Summary of minimum direct gap, volume per atom and density across crystals that contain zinc

This table holds minimum direct gap, volume per atom and density of 11 crystals that contain zinc, each computed with PBE+rVV10L using VASP 6.6.1.

```
crystal	structure	minimum direct gap (eV)	volume per atom (Å³)	density (g/cm³)
Zn2TeSe	P3m1	0.4	26.1	5.4
Zn6Te3SeS2	P31m	0.3	24.9	5.1
SrZn2As2	P-3m1	0.3	22.7	5.4
SrZn2P2	P-3m1	0.9	20.6	4.5
Zn2IN	P3m1	0.2	20.2	5.6
SrZn2N2	P-3m1	0.5	13.7	6.0
MgZnO2	P-4m2	1.8	12.2	4.2
ZnSnO3	R-3	1.4	11.8	6.5
ZnGeO3	R-3	2.2	10.3	6.0
ZnHF	half-Heusler	2.0	10.1	4.7
ZnSiO3	R-3	3.9	9.2	5.1
```

Zn2TeSe has the largest volume per atom (26.1 Å³), ZnSiO3 the smallest (9.2 Å³). The volume per atom tends to fall as the minimum direct gap rises, with some exceptions. The comparison between Zn2TeSe and Zn2IN breaks the pattern. The minimum direct gap is 0.4 eV for Zn2TeSe and 0.2 eV for Zn2IN, but the volume per atom of Zn2TeSe, 26.1 Å³, is larger than the 20.2 Å³ found for Zn2IN. Of the entries, 4 contain oxygen. Their volume per atom averages 10.9 Å³, that of the others 19.8 Å³.